### Calculated change in volume per atom, substitution energy and distance to the site's neighbours of zinc-doped crystals

For 21 zinc-doped crystals, the table lists change in volume per atom, substitution energy and distance to the site's neighbours. These are calculated values, obtained with PET-OMat-S in UPET 0.3.1.

| crystal | crystal structure | defect | change in volume (%) | substitution energy (eV) | mean distance to neighbours (Å) |
|---|---|---|---|---|---|
| Zr3AlIn2 | P4/mmm | Zn-doped, cell of 24 atoms | -0.26 | 0.5 | 3.00 |
| K3Au3Sb2 | R-3m | Zn-doped, cell of 32 atoms | -0.16 | 0.5 | 2.63 |
| Ti3Al | P6_3/mmc | Zn-doped, cell of 24 atoms | -0.38 | 0.6 | 2.86 |
| Ni5Te8 | P-3m1 | Zn-doped, cell of 26 atoms | 0.65 | 0.6 | 2.75 |
| In2SnTe | I-42d | Zn-doped, cell of 32 atoms | -1.70 | 0.3 | 2.72 |
| AlCo | P4/mmm | Zn-doped, −0.5% biaxial strain in the (001) plane, cell of 32 atoms | 0.00 | 1.1 | 2.48 |
| ZrHg3 | Cu3Au type | Zn-doped, cell of 32 atoms | 0.07 | 1.2 | 3.15 |
| ScInO3 | R3c | Zn-doped, cell of 40 atoms | -0.60 | 1.7 | 2.22 |
| Ag | P6_3/mmc | Zn-doped, cell of 36 atoms | -0.40 | -0.2 | 2.91 |
| InSb | wurtzite | Zn-doped, cell of 36 atoms | -1.35 | 0.3 | 2.70 |
| FeCoNi | P3m1 | Zn-doped, cell of 27 atoms | -2.06 | -0.1 | 2.51 |
| WSiGe | I4mm | Zn-doped, cell of 27 atoms | -0.12 | 0.4 | 2.69 |
| Th2Ga | I4/mcm | Zn-doped, cell of 24 atoms | -0.43 | 0.7 | 3.13 |
| ThIr | Cmcm | Zn-doped, cell of 24 atoms | 0.89 | 1.4 | 3.08 |
| Ac4LiHgGe2 | R-3m | Zn-doped, cell of 32 atoms | -0.83 | 0.3 | 3.33 |
| CdSiP2 | I-42d | Zn-doped, cell of 32 atoms | 1.13 | 1.1 | 2.36 |
| AlFe3 | Fm-3m | Zn-doped, cell of 32 atoms | 0.27 | 1.0 | 2.48 |
| CoNiSi4 | P4/mmm | Zn-doped, cell of 24 atoms | 3.75 | 3.3 | 2.47 |
| K2NaAlF6 | Fm-3m | Zn-doped, cell of 40 atoms | 2.47 | 7.0 | 2.01 |
| Al4CuIr | I422 | Zn-doped, cell of 24 atoms | 0.42 | 0.4 | 3.01 |
| GaP | I-4m2 | Zn-doped, +2.4% biaxial strain in the (001) plane, cell of 32 atoms | -0.11 | 0.6 | 2.39 |

Broadly, the larger the change in volume per atom, the higher the substitution energy, though the rule is not strict. Zn-doped Al4CuIr goes against this: its change in volume per atom is larger than that of Zn-doped ScInO3 (0.42 % against -0.60 %), yet its substitution energy is lower (0.4 eV against 1.7 eV). The substitution energy ranges from -0.2 eV for Zn-doped Ag up to 7.0 eV for Zn-doped K2NaAlF6.

For clarity, the defects are neutral and their energies assume atoms are exchanged with the pure elements.